# Values of maximum gap near the Fermi level, distance to the site's neighbours and substitution energy for phosphorus-doped crystals

This table covers 8 phosphorus-doped crystals. For each it gives maximum gap near the Fermi level, distance to the site's neighbours and substitution energy, as calculated with PBE using VASP.

```
crystal,crystal structure,defect,max. gap near the Fermi level (eV),mean distance to neighbours (Å),substitution energy (eV)
Mg4Te2SeS,Pm,"P-doped, cell of 32 atoms",1.6,2.505,2.6
Cu3AuSO,R3m,"P-doped, cell of 24 atoms",0.6,2.186,1.0
MgO,R-3m,"P-doped, −2.4% biaxial strain in the (111) plane, cell of 32 atoms",3.0,2.300,10.2
Al2Ga3InN6,Cm,"P-doped, cell of 24 atoms",0.9,2.284,1.9
SnSiO4,P2_1,"P-doped, cell of 24 atoms",1.3,2.267,4.6
Mg3ZnO4,P2_1/m,"P-doped, cell of 32 atoms",1.3,2.359,6.8
Al2SeS,–,"P-doped, sheet, cell of 36 atoms",1.2,2.316,1.8
BN,wurtzite,"P-doped, cell of 36 atoms",4.2,1.793,6.3
```

Where the maximum gap near the Fermi level is larger, the substitution energy is mostly higher as well. Not every pair fits. For P-doped Mg4Te2SeS the maximum gap near the Fermi level is 1.6 eV, for P-doped Mg3ZnO4 it is 1.3 eV, so P-doped Mg4Te2SeS has the larger maximum gap near the Fermi level. Its substitution energy, 2.6 eV, is still lower than that of P-doped Mg3ZnO4, 6.8 eV. The substitution energy is highest for P-doped MgO (10.2 eV) and lowest for P-doped Cu3AuSO (1.0 eV). The mean substitution energy is 1.8 eV for the 3 crystals that contain sulfur and 6.0 eV for the rest.